**Calculated density and volume per atom for crystals of space group P-4m2**

Here are 11 crystals of space group P-4m2. The columns show density and volume per atom. These are calculated values. The method is CHGNet 0.3.0+D3(BJ), and the program is the chgnet package. The mean atomic mass is not a calculated result. It follows from the formula.

```
crystal  density (g/cm³)  mean atomic mass (u)  volume per atom (Å³)
MgHgI4               5.2                122.08                  39.1
Cd2TeSe              5.7                107.85                  31.6
ZrHfSe4              7.1                 97.60                  22.8
Cd2TeS               5.4                 96.12                  29.8
ZnCoTe2              6.4                 94.88                  24.5
CdHgS2               6.1                 94.28                  25.6
Cd2SeS               5.2                 83.96                  26.9
Zn2SeS               4.8                 60.45                  21.0
ZrHfO4               8.2                 55.62                  11.2
AlInP2               3.8                 50.94                  22.2
NbAlO4               5.1                 30.65                  10.0
```

MgHgI4 has the largest volume per atom in the table, at 39.1 Å³. NbAlO4 has the smallest, at 10.0 Å³. A larger volume per atom mostly goes with a higher mean atomic mass. The link is not strict. Not every pair fits. Cd2SeS has the larger volume per atom, 26.9 Å³ compared with 22.8 Å³ for ZrHfSe4. Its mean atomic mass, 83.96 u, is lower than the 97.60 u of ZrHfSe4.